9 crystals of space group Cm that contain sulfur listed. Their volume per atom, band gap and effective hole mass were calculated with LDA, run in GPAW.

| crystal | volume per atom (Å³) | band gap (eV) | hole mass (mₑ) |
|---|---|---|---|
| Na2In2Se3S | 22.038 | 1.01 | 0.6 |
| WMoTe2S2 | 21.009 | 0.89 | 1.5 |
| WMoSe3S | 18.811 | 0.75 | 0.9 |
| Na2In2SeS3 | 20.607 | 1.31 | 0.7 |
| W2Se3S | 18.937 | 0.84 | 0.8 |
| Ga4TeSe2S | 24.062 | 0.62 | 0.2 |
| Zn3Al3As2PS3 | 20.024 | 1.43 | 0.3 |
| ZnCd3TeSe2S | 25.957 | 0.51 | 0.2 |
| Ge5Te4S | 24.013 | 0.41 | 0.1 |

Trend: larger volume per atom, smaller effective hole mass. It holds for most rows, not all. Compare WMoTe2S2 and W2Se3S. WMoTe2S2 has the larger volume per atom, 21.009 Å³ against 18.937 Å³. But its effective hole mass is larger, 1.5 mₑ against 0.8 mₑ. Largest value of volume per atom is for ZnCd3TeSe2S (25.957 Å³). Smallest is for WMoSe3S (18.811 Å³).